Values: density of states near the Fermi level and formation energy of 14 crystals of space group C2/m, obtained from LDA calculations run in SIESTA 5.4.2. No calculation is needed for the mean atomic mass: the formula gives it.

```json
[
  {"crystal": "Ta2NbW2C5", "DOS within 0.2 eV of the Fermi level (states/eV per atom)": 0.387, "mean atomic mass (u)": 88.3, "formation energy (eV/atom)": -0.38},
  {"crystal": "Al4CoCu", "DOS within 0.2 eV of the Fermi level (states/eV per atom)": 0.316, "mean atomic mass (u)": 38.4, "formation energy (eV/atom)": -0.25},
  {"crystal": "TaPt5", "DOS within 0.2 eV of the Fermi level (states/eV per atom)": 0.642, "mean atomic mass (u)": 192.7, "formation energy (eV/atom)": -0.56},
  {"crystal": "ZrWSi4", "DOS within 0.2 eV of the Fermi level (states/eV per atom)": 0.300, "mean atomic mass (u)": 64.6, "formation energy (eV/atom)": -0.45},
  {"crystal": "Ni2Cu5", "DOS within 0.2 eV of the Fermi level (states/eV per atom)": 0.497, "mean atomic mass (u)": 62.2, "formation energy (eV/atom)": 0.02},
  {"crystal": "TiTaAl6", "DOS within 0.2 eV of the Fermi level (states/eV per atom)": 0.308, "mean atomic mass (u)": 48.8, "formation energy (eV/atom)": -0.39},
  {"crystal": "Nb2WMo2", "DOS within 0.2 eV of the Fermi level (states/eV per atom)": 0.521, "mean atomic mass (u)": 112.3, "formation energy (eV/atom)": -0.08},
  {"crystal": "TaWSe2S2", "DOS within 0.2 eV of the Fermi level (states/eV per atom)": 0.497, "mean atomic mass (u)": 97.8, "formation energy (eV/atom)": -0.79},
  {"crystal": "Ni3Sn2Sb2", "DOS within 0.2 eV of the Fermi level (states/eV per atom)": 0.405, "mean atomic mass (u)": 93.9, "formation energy (eV/atom)": -0.15},
  {"crystal": "Hf2VWC4", "DOS within 0.2 eV of the Fermi level (states/eV per atom)": 0.351, "mean atomic mass (u)": 80.0, "formation energy (eV/atom)": -0.68},
  {"crystal": "Sr2RuSnO6", "DOS within 0.2 eV of the Fermi level (states/eV per atom)": 0.477, "mean atomic mass (u)": 49.1, "formation energy (eV/atom)": -2.41},
  {"crystal": "TaTe2", "DOS within 0.2 eV of the Fermi level (states/eV per atom)": 0.359, "mean atomic mass (u)": 145.4, "formation energy (eV/atom)": -0.32},
  {"crystal": "PdSb2S6", "DOS within 0.2 eV of the Fermi level (states/eV per atom)": 0.257, "mean atomic mass (u)": 60.3, "formation energy (eV/atom)": -0.30},
  {"crystal": "AlCu", "DOS within 0.2 eV of the Fermi level (states/eV per atom)": 0.194, "mean atomic mass (u)": 45.3, "formation energy (eV/atom)": -0.22}
]
```

The density of states near the Fermi level ranges from 0.194 states/eV per atom for AlCu to 0.642 states/eV per atom for TaPt5. In most pairs of crystals, the one with the higher mean atomic mass also has the higher density of states near the Fermi level. The trend fails for TaTe2 against Ni2Cu5. With the higher mean atomic mass (145.4 u against 62.2 u), TaTe2 has the lower density of states near the Fermi level (0.359 states/eV per atom against 0.497 states/eV per atom). The 3 crystals that contain aluminium average 0.273 states/eV per atom in density of states near the Fermi level, the others 0.427 states/eV per atom.